**Calculated layer spacing, mean nearest-neighbour distance and interlayer binding energy for sheets that contain selenium**

The values in this table were calculated, not taken from elsewhere: layer spacing, mean nearest-neighbour distance and interlayer binding energy for 7 sheets that contain selenium, from PET-OMat-S+D3(BJ) runs in UPET 0.3.1.

```
crystal	form	layer spacing (Å)	mean nearest-neighbour distance (Å)	binding energy of the two layers (J/m²)
WSeS	parallel, Se over W	6.301	2.4537	0.5342
MoSe2	parallel, Se over Se	6.919	2.5278	0.3696
Ga2SeS	turned 180°, S over a hollow	7.773	2.4127	0.2809
GaSe	parallel, Se over Ga	7.941	2.4643	0.2867
Al2TeSe	parallel, Se over Al	8.280	2.5529	0.2699
Sb2Te2Se	parallel, Se over a deeper Te	9.783	2.9510	0.3855
Sc2CdSe4	parallel, Se over Sc	12.785	2.5546	0.3323
```

Of all the crystals in the table, Sb2Te2Se came out with the largest mean nearest-neighbour distance, 2.9510 Å, while Ga2SeS came out with the smallest mean nearest-neighbour distance, 2.4127 Å. Crystals with a larger layer spacing mostly had a larger mean nearest-neighbour distance as well. One exception was Ga2SeS: its layer spacing was larger than that of WSeS (7.773 Å against 6.301 Å), yet its mean nearest-neighbour distance was smaller (2.4127 Å against 2.4537 Å).